Collected below are the formation energy and maximum zone-centre phonon frequency without LO shift of 9 crystals that contain selenium, obtained from PET-OMat-S calculations carried out with UPET.

```
crystal      structure  formation energy (eV/atom)  max. phonon at Γ, no LO shift (cm⁻¹)
V4SeS7             R3m                     −0.7833                                 385.6
Cu5TeSe2S2         R3m                     −0.1350                                 315.2
ZnSnSeS           P3m1                     −0.4573                                 276.1
Ru3Te5Se            Cm                     −0.2255                                 236.0
SnPb4Se2S3        I4mm                     −0.5271                                 200.0
Ge4SnTe3Se2       I4mm                     −0.1398                                 199.4
HgPb3Se4          R-3m                     −0.4225                                 146.4
AuBiSe2           R-3m                     −0.1182                                 140.7
Sn4PbSe5        I4/mmm                     −0.4634                                 140.2
```

The maximum zone-centre phonon frequency without LO shift ranges from 140.2 cm⁻¹ for Sn4PbSe5 to 385.6 cm⁻¹ for V4SeS7. Ordering the crystals by maximum zone-centre phonon frequency without LO shift does not bring any clear order into their values of formation energy.